This table covers 10 crystals of space group P-43m. Their band gaps come from PBE0 calculations run in VASP. Structures come from a prior relaxation with r2SCAN. Of the quantities shown, the mean atomic mass is the one set by the formula alone.

| crystal | band gap (eV) | mean atomic mass (u) |
|---|---|---|
| TaCu3Se4 | 3.3 | 86 |
| Hf3GeO8 | 6.8 | 61 |
| Hg4Te3Se | 0.8 | 158 |
| Mg3ZnO4 | 5.2 | 25 |
| Mg4Te3Se | 3.7 | 70 |
| Ti4PdPt3Sn4 | 1.8 | 113 |
| AlIn3Sb4 | 1.5 | 107 |
| Zn4Te3Se | 2.7 | 90 |
| Ti4PdPt3Si4 | 2.3 | 83 |
| Cd4Te3Se | 2.1 | 114 |

In most pairs, the crystal with the higher mean atomic mass has the smaller band gap. The tendency fails for Cd4Te3Se and AlIn3Sb4. Although Cd4Te3Se has the higher mean atomic mass, 114 u against 107 u, its band gap of 2.1 eV is larger than the 1.5 eV of AlIn3Sb4.